### Computed maximum gap near the Fermi level and defect formation energy of point defects in crystals that contain titanium

Computed values of the maximum gap near the Fermi level and defect formation energy are given for 7 point defects in crystals that contain titanium. We used PBEsol within GPAW 26.7.0.

| crystal | crystal structure | defect | max. gap near the Fermi level (eV) | defect formation energy (eV) |
|---|---|---|---|---|
| ZrTi3O8 | Cm | Ti vacancy (site 3 of 3), cell of 35 atoms | 1.442 | 15.810 |
| SrTiO3 | I4/mcm | Sr vacancy, cell of 39 atoms | 1.965 | 8.787 |
| HfTi3O8 | P2/m | O vacancy (site 3 of 4), cell of 23 atoms | 2.327 | 5.478 |
| TiGeO4 | Cmmm | O vacancy (next to 2 Ge and 1 Ti), cell of 23 atoms | 0.241 | 4.318 |
| TiSiC2 | R3m | C-on-Ti antisite, cell of 64 atoms | 0.837 | 3.788 |
| BaSrTi2O6 | I4mm | O interstitial, cell of 31 atoms | 1.998 | 1.666 |
| Ti2SnPb3O9 | P4mm | Sn-on-Pb antisite (8-fold site), cell of 30 atoms | 0.975 | 0.141 |

The maximum gap near the Fermi level reaches its maximum of 2.327 eV for the O vacancy in HfTi3O8. Its minimum, 0.241 eV, belongs to the O vacancy in TiGeO4. The maximum gap near the Fermi level and the defect formation energy show no clear relation in this table. The Sr vacancy in SrTiO3 and the O interstitial in BaSrTi2O6 nearly match in maximum gap near the Fermi level (1.965 eV against 1.998 eV). In defect formation energy they differ clearly (8.787 eV against 1.666 eV). All defects are neutral, and their energies are given for exchange of atoms with the pure elements.